The table below lists the electron affinity, ionisation energy and minimum direct gap of 10 films with (001) faces, all calculated with r2SCAN in VASP 6.6.1.

| crystal | crystal structure | film | electron affinity (eV) | ionisation energy (eV) | minimum direct gap (eV) |
|---|---|---|---|---|---|
| ZnSb(001) | Pbca | 12.1 Å | 4.2 | 4.70 | 0.892 |
| TaNO(001) | C2/m | 19.2 Å | 4.2 | 6.28 | 2.237 |
| SiGeO4(001) | P2/c | 7.0 Å | 4.0 | 7.55 | 3.560 |
| HfO2(001) | Pnma | 9.8 Å | 3.5 | 7.89 | 4.429 |
| InI(001) | Cmcm | 9.3 Å | 3.4 | 5.44 | 2.077 |
| Si(001) | diamond | 5.4 Å, H-capped | 3.3 | 5.56 | 2.283 |
| YSc2N3(001) | Cmcm | 7.0 Å | 2.6 | 3.41 | 0.770 |
| NaSbO2(001) | C2/c | 8.7 Å | 2.6 | 4.78 | 2.413 |
| Li4PH(001) | I4_1/a | 15.1 Å | 1.8 | 3.50 | 1.874 |
| C(001) | Ia-3 | 8.9 Å, H-capped | 0.5 | 3.51 | 2.970 |

- The minimum direct gap ranges from 0.770 eV for YSc2N3(001) up to 4.429 eV for HfO2(001).
- There is a general tendency for the ionisation energy to be higher in crystals whose minimum direct gap is larger, even if not every pair follows it.
- C(001) and TaNO(001) go against this tendency. C(001) has the larger minimum direct gap (2.970 eV against 2.237 eV), yet its ionisation energy is lower: 3.51 eV against 6.28 eV.
- If we split the table, the 4 crystals that contain oxygen come to a mean minimum direct gap of 3.160 eV, and the remaining ones to 1.811 eV.